The maximum shift of a host atom, outward shift of the neighbours and defect formation energy given here for 14 point defects in crystals that contain carbon are calculated values (PET-MAD-S 1.6, UPET 0.3.1).

```
crystal   crystal structure                                                                                              defect  max. shift of a host atom (Å)  mean outward shift of neighbours (Å)  defect formation energy (eV)
ZrTiInC               P-6m2                                                In vacancy (next to 6 In and 6 Zr), cell of 31 atoms                            0.0                                  0.00                         2.530
Zr2InC             P6_3/mmc                                                                        In vacancy, cell of 31 atoms                            0.0                                  0.00                         2.623
Nb3CN2                 Amm2                                                                         C vacancy, cell of 29 atoms                            0.0                                  0.02                         1.794
Hf3NbC4                R-3m                                                                        Nb vacancy, cell of 31 atoms                            0.1                                  0.06                         7.457
Zr2CS              P6_3/mmc                                                                         C vacancy, cell of 31 atoms                            0.1                                  0.08                         2.736
Si3Ge2C               I-4m2                                                                 Si-on-Ge antisite, cell of 30 atoms                            0.1                                 -0.08                        -0.387
Si4GeC                 Imm2                                                                 Si-on-Ge antisite, cell of 30 atoms                            0.1                                 -0.08                        -0.399
Hf4TiCN4                R3m                                                          Hf vacancy (site 4 of 4), cell of 29 atoms                            0.1                                  0.08                         1.490
ZrTa3C4               Pm-3m                                                 C vacancy (next to 4 Ta and 2 Zr), cell of 31 atoms                            0.1                                  0.07                         0.949
Na4CaCS               P-6m2                                                                         C vacancy, cell of 27 atoms                            0.1                                  0.11                        -0.512
ScZr2C3              I4/mmm                                                 C vacancy (next to 4 Sc and 2 Zr), cell of 29 atoms                            0.2                                  0.16                        -1.285
Nb5C2N3               P-6m2                                                          Nb vacancy (next to 6 C), cell of 39 atoms                            0.2                                  0.10                         5.411
Si2GeC                P-4m2                                                                  Si-on-C antisite, cell of 32 atoms                            0.3                                  0.33                        -0.301
TiSiC2                  R3m  Si-on-C antisite (next to 1 Si and 3 Ti), −1% biaxial strain in the (0001) plane, cell of 64 atoms                            0.5                                  0.32                         4.396
```

The data give no indication of a systematic dependence of the defect formation energy on the maximum shift of a host atom. Among the listed crystals, the defect formation energy is highest for the Nb vacancy in Hf3NbC4 (7.457 eV) and lowest for the C vacancy in ScZr2C3 (-1.285 eV).

Defect energies are for the neutral charge state and for exchange of atoms with the elements in their pure form.